Crystals that contain molybdenum compared by formation energy, Fermi velocity and Drude plasma energy

Collected below are 11 crystals that contain molybdenum and their formation energy, Fermi velocity and Drude plasma energy, each value the result of an r2SCAN calculation in the unnamed code.

| crystal | formation energy (eV/atom) | mean Fermi velocity (×10⁵ m/s) | Drude plasma energy (eV) |
|---|---|---|---|
| WMo3 (P2/m) | 0.000 | 7.7 | 8.16 |
| NbWMo2 (Cmmm) | -0.058 | 7.4 | 7.23 |
| TaMo3 (Fm-3m) | -0.123 | 7.2 | 7.43 |
| VMo2 (I4/mmm) | -0.134 | 7.1 | 7.14 |
| NbMo3 (Fm-3m) | -0.093 | 7.1 | 7.77 |
| NbMo (Cmme) | -0.064 | 6.4 | 7.46 |
| WMoSiGe (Pmm2) | -0.013 | 4.3 | 3.49 |
| TaCo2Mo (Cmmm) | 0.096 | 4.2 | 6.37 |
| CuPtMo2 (Pmm2) | -0.065 | 4.1 | 4.80 |
| Ti2CuMo (Heusler) | -0.124 | 3.7 | 4.61 |
| Ti2AlMo (Heusler) | -0.362 | 3.3 | 3.55 |

As a rule, Fermi velocity and Drude plasma energy rise together in this table. NbWMo2 and NbMo3 go against this tendency. NbWMo2 has the higher Fermi velocity (7.4 ×10⁵ m/s against 7.1 ×10⁵ m/s), yet its Drude plasma energy is lower than that of NbMo3: 7.23 eV compared with 7.77 eV. A further case is WMoSiGe set beside CuPtMo2. Here the higher Fermi velocity belongs to WMoSiGe, 4.3 ×10⁵ m/s against 4.1 ×10⁵ m/s, yet WMoSiGe comes out with a Drude plasma energy of 3.49 eV, which is lower than the 4.80 eV of CuPtMo2. WMo3 tops the list for Drude plasma energy with 8.16 eV, while WMoSiGe comes last with 3.49 eV.